We ran PBEsol calculations in VASP for 6 crystals that contain tellurium. The table shows the resulting Young's modulus, density of states near the Fermi level and Fermi velocity.

<table>
<tr><th>crystal</th><th>Young's modulus (GPa)</th><th>DOS within 0.2 eV of the Fermi level (states/eV per atom)</th><th>mean Fermi velocity (×10⁵ m/s)</th></tr>
<tr><td>CdHgTeS (P4/mmm)</td><td>66.62</td><td>0.301</td><td>7.11</td></tr>
<tr><td>BeTe (NiAs type)</td><td>60.99</td><td>0.158</td><td>5.69</td></tr>
<tr><td>ZnPbTe2 (R-3m)</td><td>51.42</td><td>0.207</td><td>6.07</td></tr>
<tr><td>PdTe (rock salt)</td><td>62.69</td><td>0.609</td><td>9.52</td></tr>
<tr><td>NbTe2 (CdI2 type)</td><td>72.23</td><td>0.655</td><td>4.56</td></tr>
<tr><td>AlAgTe2 (P3m1)</td><td>45.53</td><td>0.191</td><td>2.89</td></tr>
</table>

Where the density of states near the Fermi level is higher, the Young's modulus is usually higher too. Compare ZnPbTe2 (density of states near the Fermi level 0.207 states/eV per atom, Young's modulus 51.42 GPa) with BeTe (density of states near the Fermi level 0.158 states/eV per atom, Young's modulus 60.99 GPa). Here the crystal with the higher density of states near the Fermi level has the lower Young's modulus.